### Crystals of 5 elements: mean nearest-neighbour distance and Young's modulus

Each row holds one of 12 crystals of 5 elements. The columns give the mean nearest-neighbour distance and Young's modulus, calculated with MACE-MPA-0 in MACE 0.3.16.

| crystal | structure | mean nearest-neighbour distance (Å) | Young's modulus (GPa) |
|---|---|---|---|
| Zn3Al2GaIn3O12 | Cm | 1.98 | 156.39 |
| CsRbAl2As2O7 | Imm2 | 1.98 | 51.10 |
| Lu4ScAl2GaO12 | R3 | 2.01 | 211.17 |
| CsLiTaNbO6 | R3m | 2.02 | 68.83 |
| BaZrHfSnO6 | R3m | 2.17 | 154.43 |
| BaSrZrRuO6 | Cm | 2.19 | 153.61 |
| Ta3Nb4VC6N2 | Cm | 2.20 | 230.21 |
| ZrHf2TiC2N2 | P4/mmm | 2.20 | 462.38 |
| MgZnCdSnO4 | Pmmm | 2.32 | 94.71 |
| PdPt2RuSi2Ge2 | Pm | 2.45 | 169.45 |
| YMn6Si2Ge2Sn2 | P6/mmm | 2.60 | 191.09 |
| CsRbCa2Y2Te6 | Amm2 | 3.14 | 20.40 |

Knowing the Young's modulus of a crystal here gives no clear hint about its mean nearest-neighbour distance.